**Maximum zone-centre phonon frequency without LO shift, density and volume per atom computed for crystals of space group C2/m**

The following data cover 11 crystals of space group C2/m. For each crystal they give the maximum zone-centre phonon frequency without LO shift, density and volume per atom, calculated with PET-OMat-S in UPET.

| crystal | max. phonon at Γ, no LO shift (cm⁻¹) | density (g/cm³) | volume per atom (Å³) |
|---|---|---|---|
| Ge8Se5S3 | 180.6 | 5.1 | 21.765 |
| Ga2Pd3Sb2 | 205.4 | 8.2 | 20.288 |
| Ag2Au3Sn | 143.0 | 13.5 | 19.010 |
| CaZrNi4Ge4 | 283.1 | 6.9 | 15.717 |
| La2V2O9 | 763.7 | 4.9 | 13.720 |
| CoNi4Si10 | 395.4 | 4.8 | 13.142 |
| AlGaNi4Re2 | 332.6 | 11.6 | 12.615 |
| Mg2As2O7 | 948.3 | 3.8 | 12.317 |
| Ni7Pd | 298.7 | 9.4 | 11.404 |
| TaNb2C3 | 701.9 | 9.8 | 11.368 |
| ZrSiGe4N8 | 815.2 | 5.8 | 10.632 |

The data show a tendency for the maximum zone-centre phonon frequency without LO shift and the volume per atom to move in opposite directions. A crystal with a higher maximum zone-centre phonon frequency without LO shift mostly has a smaller volume per atom. La2V2O9 runs against this tendency when compared with Ni7Pd. Its maximum zone-centre phonon frequency without LO shift is higher, with 763.7 cm⁻¹ as opposed to 298.7 cm⁻¹. Its volume per atom, however, is larger, with 13.720 Å³ as opposed to 11.404 Å³. The tendency also fails for Mg2As2O7 and TaNb2C3. Of the two, Mg2As2O7 has the higher maximum zone-centre phonon frequency without LO shift, at 948.3 cm⁻¹, while TaNb2C3 has 701.9 cm⁻¹. The volume per atom of Mg2As2O7, at 12.317 Å³, is larger than that of TaNb2C3, at 11.368 Å³. Across the table, the maximum zone-centre phonon frequency without LO shift is highest for Mg2As2O7 and lowest for Ag2Au3Sn. The two values are 948.3 cm⁻¹ and 143.0 cm⁻¹.

Not every crystal considered here is known to be producible. Calculations of this type cannot decide that question, and some of the crystals exist only in theory.